The table below holds 6 crystals of space group R-3m. Its columns give the volume per atom, net spin moment per atom and degree of spin polarisation near the Fermi level. The values come from calculations with PBEsol in VASP 6.6.1.

```
crystal     volume per atom (Å³)  net moment per atom (μB)  degree of spin polarisation (%)
Hf2VMn4W                    13.5                      0.04                               16
Hf2Cr3CN4                    9.8                      0.71                               40
RbKCo2O3                    23.0                      0.38                               22
CoNi2Cu2                    10.7                      0.52                               64
CoCu4Ru                     14.0                      0.49                               67
Mn2GaCo4Sn                  12.0                      1.14                               76
```

- Look at the volume per atom and the net spin moment per atom side by side. Where the volume per atom is larger, the net spin moment per atom is mostly smaller.
- An exception appears with RbKCo2O3 and Hf2VMn4W. Of the two, RbKCo2O3 has the larger volume per atom: 23.0 Å³ versus 13.5 Å³. Its net spin moment per atom, however, is larger: 0.38 μB versus 0.04 μB.
- The volume per atom is largest for RbKCo2O3 (23.0 Å³). It is smallest for Hf2Cr3CN4 (9.8 Å³).